## Crystals that contain selenium, with calculated band gap and effective electron mass

For 6 crystals that contain selenium, the band gap and effective electron mass were calculated with LDA, using PySCF. The results are given in the following table. The crystal structures had been relaxed beforehand with a different method, r2SCAN. The column for mean atomic mass is obtained from the formula of each crystal and not from the calculations.

| crystal | structure | mean atomic mass (u) | band gap (eV) | electron mass (mₑ) |
|---|---|---|---|---|
| SrSe | rock salt | 83.30 | 2.369 | 0.4 |
| CaSe | rock salt | 59.52 | 1.972 | 0.4 |
| SrCa2Se3 | P-3m1 | 67.45 | 2.059 | 0.4 |
| CdPbSe2 | P3m1 | 119.39 | 0.762 | 0.3 |
| MgSe | rock salt | 51.64 | 1.480 | 0.3 |
| Pb4TeSeS2 | Fmm2 | 137.44 | 0.408 | 0.1 |

- As a tendency, the crystals whose band gap is larger also show a larger effective electron mass.
- Among these crystals the band gap is largest for SrSe (2.369 eV) and smallest for Pb4TeSeS2 (0.408 eV).
- Along MgSe 1.480 eV, CaSe 1.972 eV, SrSe 2.369 eV, where a single element moves down its group, the band gap increases from each member to the next.